The table lists the longitudinal speed of sound and elastic constant C44 of 11 crystals of three elements. All values were calculated with SevenNet-l3i5 in SevenNet.

```
crystal              longitudinal speed of sound (km/s)  C44 (GPa)
LaAl2B (P6_222)                                    4.56          9
Sr2AsF (P4/mmm)                                    4.07         13
LiAlSi (P4/nmm)                                    5.44         15
Nb3Al3N8 (P-6)                                     6.77         34
Cu6AuSn (P4/mmm)                                   4.06         37
Ta2Al3Ni (P6_3/mmc)                                5.24         69
TaNbC2 (P-3m1)                                     6.56        102
SnSiO4 (P-42_1m)                                   8.06        118
Co3Ni3Cu2 (P4mm)                                   5.96        123
TiSiO4 (I4_1md)                                    9.73        140
VCr2N3 (R32)                                       9.63        175
```

The elastic constant C44 and the longitudinal speed of sound tend to rise together. The tendency does not hold for Cu6AuSn and LaAl2B. Although the elastic constant C44 of Cu6AuSn is higher (37 GPa against 9 GPa), its longitudinal speed of sound is lower (4.06 km/s against 4.56 km/s).